**Calculated shear modulus, maximum zone-centre phonon frequency without LO shift and basal-plane product of resistivity and mean free path for crystals of space group P3m1**

The following table covers 8 crystals of space group P3m1 and gives their shear modulus, maximum zone-centre phonon frequency without LO shift and basal-plane product of resistivity and mean free path as calculated with PBEsol in VASP.

| crystal | shear modulus (GPa) | max. phonon at Γ, no LO shift (cm⁻¹) | basal-plane product of resistivity and mean free path (×10⁻¹⁶ Ω m²) |
|---|---|---|---|
| GaAuPdSn | 15.35 | 179.3 | 9.19 |
| TaNbGe | 38.18 | 277.7 | 13.27 |
| AgPdSnSb | 26.24 | 193.6 | 10.13 |
| TiCrN | 134.31 | 641.9 | 12.15 |
| HfWSi | 36.85 | 430.0 | 15.22 |
| MnFe2Co | 177.93 | 330.8 | 4.65 |
| In2AuPd2 | 27.36 | 208.8 | 9.35 |
| NbCrC | 126.33 | 670.4 | 12.01 |

The maximum zone-centre phonon frequency without LO shift ranges from 179.3 cm⁻¹ for GaAuPdSn up to 670.4 cm⁻¹ for NbCrC. The shear modulus and the maximum zone-centre phonon frequency without LO shift mostly increase together across the table. The trend fails for MnFe2Co against NbCrC: MnFe2Co leads in shear modulus (177.93 GPa against 126.33 GPa), but its maximum zone-centre phonon frequency without LO shift is lower (330.8 cm⁻¹ against 670.4 cm⁻¹).